UPET calculations at the PET-OMat-S level supplied the distance to the site's neighbours and change in volume per atom of the 9 point defects in crystals that contain zinc collected here.

| crystal | crystal structure | defect | mean distance to neighbours (Å) | change in volume (%) |
|---|---|---|---|---|
| Mg5ZnO6 | C2/m | 8.33% N | 2.14 | 0.93 |
| Gd2Zn6Ge3 | P-62m | 16.7% Li | 2.63 | -0.96 |
| ZnCr2S4 | spinel | As-doped, cell of 28 atoms | 2.44 | 0.66 |
| ZnS | zinc blende | 3.7% Br | 2.66 | 0.88 |
| ZnAl2Se4 | I-4 | 10% Ge | 2.48 | 0.04 |
| RbZnF3 | cubic perovskite | Cd-doped, cell of 40 atoms | 2.23 | 2.98 |
| KZn2BBr2O3 | R32 | Cd-doped, cell of 63 atoms | 2.20 | 1.04 |
| MgZn3O4 | Amm2 | Al-doped, cell of 32 atoms | 1.81 | -0.13 |
| MgZnO2 | P-4m2 | 10% Ga | 1.91 | 0.27 |

The largest change in volume per atom in the table belongs to Cd-doped RbZnF3, at 2.98 %, and the smallest change in volume per atom to Gd2Zn6Ge3 with 16.7% Li, at -0.96 %. As far as this table goes, change in volume per atom and distance to the site's neighbours appear unrelated.